For 11 crystals of space group I4/mmm that contain palladium I ran r2SCAN calculations in VASP to get the density, mean nearest-neighbour distance and formation energy. The values are in the table.

| crystal | density (g/cm³) | mean nearest-neighbour distance (Å) | formation energy (eV/atom) |
|---|---|---|---|
| BaCaPd4As4 | 7.250 | 2.719 | −0.7922 |
| BaCaPd4Sb4 | 7.395 | 2.869 | −0.6974 |
| AuPd | 15.507 | 2.814 | −0.0802 |
| BaCaPd4P4 | 6.664 | 2.577 | −0.8300 |
| BaCaPd4Bi4 | 8.983 | 2.946 | −0.4775 |
| Ni2PdSi6 | 5.174 | 2.359 | −0.2721 |
| Zn2Pd3 | 10.533 | 2.586 | −0.5229 |
| TiPd2 | 9.445 | 2.671 | −0.6593 |
| Co2Pd3Si10 | 5.533 | 2.369 | −0.2826 |
| TlPd3 | 13.091 | 2.830 | −0.2435 |
| Li3Pd | 3.633 | 2.684 | −0.2664 |

I checked whether the formation energy tracks the density, and in this set it does not in any clear way.